## Crystals of space group Cm: mean nearest-neighbour distance, transverse speed of sound, shear modulus and longitudinal speed of sound

The following table collects calculated values of the mean nearest-neighbour distance, transverse speed of sound, shear modulus and longitudinal speed of sound for 15 crystals of space group Cm. Each value was obtained with PBE, as implemented in VASP.

| crystal | mean nearest-neighbour distance (Å) | transverse speed of sound (km/s) | shear modulus (GPa) | longitudinal speed of sound (km/s) |
|---|---|---|---|---|
| Cd4TeSe2S | 2.6537 | 1.661 | 14.5 | 3.46 |
| Mg6SbAs3 | 2.6959 | 2.030 | 14.7 | 4.11 |
| Cd3TeSeS | 2.6424 | 1.693 | 15.0 | 3.49 |
| Zn2Hg3Te4Se | 2.6883 | 1.536 | 16.0 | 2.98 |
| La4S5O | 2.6825 | 2.239 | 23.6 | 4.46 |
| ZrTiPb2O6 | 2.0263 | 1.919 | 28.0 | 4.27 |
| Zn6Se5S | 2.4411 | 2.389 | 28.1 | 4.42 |
| Y2ScNbO7 | 1.9787 | 2.943 | 34.8 | 6.22 |
| AlGaIn2AsP3 | 2.4519 | 2.946 | 36.8 | 5.19 |
| Al2AsP | 2.4088 | 3.804 | 43.4 | 6.66 |
| Ga5InP6 | 2.3931 | 3.351 | 46.4 | 5.70 |
| ZnCdSn2O6 | 2.0530 | 2.922 | 53.0 | 5.25 |
| MgGeO3 | 1.8471 | 3.523 | 53.2 | 6.45 |
| Si10GeSn | 2.3798 | 4.326 | 56.2 | 7.18 |
| YAlGaN3 | 1.9802 | 3.723 | 66.7 | 7.12 |

The shear modulus ranges from 14.5 GPa for Cd4TeSe2S to 66.7 GPa for YAlGaN3. In general, the longitudinal speed of sound rises with the shear modulus, though not in every case. The tendency does not hold for Zn2Hg3Te4Se and Mg6SbAs3: Zn2Hg3Te4Se has the higher shear modulus, 16.0 GPa against 14.7 GPa, but a lower longitudinal speed of sound, 2.98 km/s against 4.11 km/s.